Calculated lattice parameter a and band gap of crystals of space group P6_3/mmc

This page gathers lattice parameter a and band gap for 6 crystals of space group P6_3/mmc. None of these numbers are measured. They come from RPBE+D3 calculations run in GPAW.

```
crystal  a (Å)  band gap (eV)
Li3Bi     4.75            0.4
Li3Sb     4.64            0.5
Li3As     4.32            0.6
Li3P      4.18            0.7
GaSe      3.83            0.8
Li3N      3.52            1.3
```

If you rank the table by band gap and then by lattice parameter a, the second list is the first one turned around. Among these crystals, Li3N has the largest band gap (1.3 eV) and Li3Bi the smallest (0.4 eV).